**Calculated substitution energy and gap between filled and empty levels across yttrium-doped crystals that contain oxygen**

We run CP2K with PBE on 6 yttrium-doped crystals that contain oxygen and report their calculated substitution energy and gap between filled and empty levels in the table.

| crystal | crystal structure | defect | substitution energy (eV) | gap between filled and empty levels (eV) |
|---|---|---|---|---|
| ZrO2 | P4_2/nmc | Y-doped, cell of 24 atoms | 2.08 | 0.000 |
| ZrHfO4 | P2_1 | Y-doped, cell of 24 atoms | 2.16 | 0.000 |
| Zr3HfO8 | Pmm2 | Y-doped, cell of 48 atoms | 2.18 | 0.000 |
| La2Ti2O7 | Cmc2_1 | Y-doped, cell of 44 atoms | -0.35 | 2.951 |
| La2O3 | P-3m1 | Y-doped, cell of 30 atoms | -0.24 | 3.858 |
| LuPO4 | I4_1/amd | Y-doped, cell of 36 atoms | -0.19 | 5.746 |

A larger gap between filled and empty levels tends to go with a lower substitution energy in this set. One exception involves Y-doped LuPO4 and Y-doped La2Ti2O7. The gap between filled and empty levels of Y-doped LuPO4 is larger (5.746 eV against 2.951 eV), but its substitution energy is higher (-0.19 eV against -0.35 eV). The 3 crystals that contain zirconium have a mean gap between filled and empty levels of 0.000 eV, the others one of 4.185 eV.

The energies given are for neutral defects and for exchange of atoms with the pure elements.